Table of net spin moment per atom and formation energy for crystals that contain manganese

Using VASP and PBE, we obtained the net spin moment per atom and formation energy of 10 crystals that contain manganese, listed in the table that follows. The mean atomic mass is not produced by the calculations but is fixed by the formula.

| crystal | net moment per atom (μB) | formation energy (eV/atom) | mean atomic mass (u) |
|---|---|---|---|
| Mg3Mn3In2 (C2) | 0.0 | 0.154 | 58.4 |
| Mn5CoPd10Sn4 (R-3m) | 1.2 | -0.299 | 93.6 |
| Mn4SiP8 (I4_1/a) | 0.3 | -0.141 | 38.1 |
| V2MnFe (P4/mmm) | 0.2 | -0.225 | 53.2 |
| Mn2CrAs3 (Pm) | 0.9 | -0.232 | 64.4 |
| CaMg4Mn (P-6m2) | 0.6 | 0.203 | 32.0 |
| MnCu2 (Pnma) | 0.0 | 0.093 | 60.7 |
| MnCdTe2 (R3m) | 1.2 | -0.272 | 105.6 |
| MnFeB8 (C2/m) | 0.0 | -0.218 | 19.7 |
| PrMnSO2 (P4/mmm) | 1.2 | -1.861 | 52.0 |

Crystals with a higher formation energy tend to have a smaller net spin moment per atom, though not necessarily without exceptions. One departure concerns CaMg4Mn and MnFeB8. With 0.203 eV/atom, CaMg4Mn has a higher formation energy than MnFeB8 with -0.218 eV/atom, but its net spin moment per atom is larger: 0.6 μB compared with 0.0 μB.